Volume per atom and Debye temperature across crystals that contain copper

Listed here are 18 crystals that contain copper together with their volume per atom and Debye temperature, each obtained from a SevenNet-l3i5 calculation in SevenNet 0.13.0.

```
crystal                volume per atom (Å³)  elastic Debye temperature (K)
Al3GaCu4O8 (C2/m)                    10.486                            546
LiCuO2 (C2/m)                         9.776                            456
Al3NiCu (P3m1)                       14.348                            437
Al2CuIr (Cmmm)                       16.351                            342
MgCuO2 (Cm)                          11.878                            327
TiCu (CsCl type)                     14.601                            311
NiCu2Ir (P4mm)                       12.527                            306
AlCu2Pt (Cmmm)                       13.603                            288
ZrAlCu2 (Heusler)                    15.222                            278
ZnCuSn2O4 (P4mm)                     16.226                            267
In2Cu2SeS3 (C2)                      22.596                            241
Ni2Cu3AgSn2 (Pm)                     14.681                            225
Y2InCu (P4/mmm)                      24.494                            221
FeCu3S4 (P-43m)                      19.203                            209
Lu4Zn2CuIr (R-3m)                    20.161                            185
TiFeCu2Se4 (I-42m)                   22.350                            176
InCuSn (P3m1)                        22.405                            101
CuPtSb (half-Heusler)                19.037                             76
```

Sorting the table by Debye temperature shows the volume per atom changing in the opposite direction in most cases, if not in all. Not every pair follows it, however. For In2Cu2SeS3 the Debye temperature is 241 K and for CuPtSb it is 76 K, so In2Cu2SeS3 has the higher Debye temperature, but its volume per atom of 22.596 Å³ is larger than the 19.037 Å³ found for CuPtSb.

No crystal here exceeds Y2InCu in volume per atom, and none falls below LiCuO2, whose value of 9.776 Å³ compares with 24.494 Å³ for Y2InCu. The crystals Ni2Cu3AgSn2 and Y2InCu have nearly the same Debye temperature, 225 K and 221 K, but their volume per atom differs clearly, at 14.681 Å³ and 24.494 Å³. Separating out the 3 crystals that contain indium gives a mean volume per atom of 23.165 Å³ for that group and 15.363 Å³ for the remainder.